### Calculated minimum direct gap and effective electron mass of crystals of space group R3m

Calculations with PBE in CP2K have now been completed for 8 crystals of space group R3m, and the table presents the resulting minimum direct gap and effective electron mass. Before the present calculations, LDA had been used to relax the crystal structures.

| crystal | minimum direct gap (eV) | electron mass (mₑ) |
|---|---|---|
| Al5SbAs3P | 0.8 | 0.330 |
| Al3GaInN5 | 3.2 | 0.360 |
| YSc2In2N5 | 1.1 | 0.362 |
| Lu3GaInN5 | 1.6 | 0.394 |
| K2TaNbO6 | 2.0 | 0.421 |
| ScZnAlO4 | 3.4 | 0.427 |
| Cs2In2Br3F3 | 2.8 | 0.602 |
| CaHfO2F2 | 5.7 | 3.680 |

Among all entries, the effective electron mass is largest for CaHfO2F2, with 3.680 mₑ, and smallest for Al5SbAs3P, with 0.330 mₑ. A larger effective electron mass is, for the most part, accompanied by a larger minimum direct gap. The comparison of Lu3GaInN5 with Al3GaInN5 runs against this tendency. Although the effective electron mass of Lu3GaInN5 is larger, at 0.394 mₑ compared with 0.360 mₑ, its minimum direct gap of 1.6 eV is smaller than the 3.2 eV of Al3GaInN5. Averaged over the 3 crystals that contain oxygen, the effective electron mass is 1.509 mₑ. For the remaining crystals the mean is 0.410 mₑ.